The table below gives the volume per atom, density and formation energy of 9 crystals that contain aluminium. All values were obtained from PET-OMat-S+D3(BJ) calculations carried out in UPET 0.3.1.

```
crystal        structure  volume per atom (Å³)  density (g/cm³)  formation energy (eV/atom)
ScAlN2                C2                  9.82            4.227                       -1.67
GdScAlN3            Imm2                 11.68            6.428                       -1.55
GaAlN2             P-4m2                 10.96            4.724                       -1.07
AlGa2N3             P3m1                 11.14            5.181                       -0.92
Al2InN3             Immm                  9.80            5.953                       -0.74
AlGa4InN6             R3                 11.94            5.851                       -0.66
Al2Ga4As3P3         P3m1                 21.52            4.183                       -0.38
Al3In3Bi3As2P         Cm                 29.73            5.740                       -0.02
AlB3As4            P-6m2                 20.55            3.626                        0.75
```

The formation energy and the volume per atom broadly increase together across the table. This tendency is not without exceptions. Al2InN3 has a higher formation energy than GdScAlN3 (-0.74 eV/atom against -1.55 eV/atom), yet its volume per atom is smaller (9.80 Å³ against 11.68 Å³). AlB3As4 shows the highest formation energy (0.75 eV/atom) and ScAlN2 the lowest (-1.67 eV/atom). Crystals that contain nitrogen, of which there are 6, show a mean formation energy of -1.10 eV/atom, against 0.12 eV/atom for the rest of the table.